## Computed change in volume per atom and distance to the site's neighbours for a set of bromine-doped crystals

The table below gives the change in volume per atom and distance to the site's neighbours for 16 bromine-doped crystals. All values were obtained from rVV10 calculations carried out in the unnamed code.

| crystal | crystal structure | defect | change in volume (%) | mean distance to neighbours (Å) |
|---|---|---|---|---|
| HgO | Pnma | Br-doped, cell of 32 atoms | 6.9 | 2.7356 |
| TiS2 | CdI2 type | Br-doped, cell of 27 atoms | 2.0 | 2.7167 |
| Sb8Se3 | R-3m | Br-doped, cell of 33 atoms | 1.2 | 3.1418 |
| SnSb4Se7 | P-3m1 | Br-doped, cell of 48 atoms | 1.2 | 3.1668 |
| Bi3Se4 | R-3m | Br-doped, cell of 28 atoms | 1.0 | 3.2341 |
| Pt5Te2Se8 | P-3m1 | Br-doped, cell of 45 atoms | 0.8 | 2.7894 |
| Zr2Hf3Se7S3 | P3m1 | Br-doped, cell of 45 atoms | 0.5 | 2.8759 |
| GeBi2Te4 | R3m | Br-doped, cell of 28 atoms | 0.3 | 3.1029 |
| ScGe2SbTe5 | P3m1 | Br-doped, cell of 36 atoms | 0.3 | 2.8771 |
| Sb2Te2Se | R-3m | Br-doped, cell of 35 atoms | 0.2 | 3.1530 |
| WSe2 | P6_3/mmc | Br-doped, cell of 24 atoms | -0.1 | 2.6904 |
| TiMo3Te2Se6 | Imm2 | Br-doped, cell of 24 atoms | -0.5 | 2.6324 |
| GeSe | Pnma | Br-doped, cell of 32 atoms | -0.7 | 2.9416 |
| PdSeS | P2_1/c | Br-doped, cell of 24 atoms | -0.9 | 2.7018 |
| BiI | C2/m | Br-doped, cell of 24 atoms | -1.0 | 3.0011 |
| TlI | Cmcm | Br-doped, cell of 24 atoms | -1.1 | 3.5097 |

We find no evident connection between the change in volume per atom and the distance to the site's neighbours for this set of crystals. The 3 crystals that contain sulfur have a mean distance to the site's neighbours of 2.7648 Å, compared with 2.9981 Å for the remaining crystals.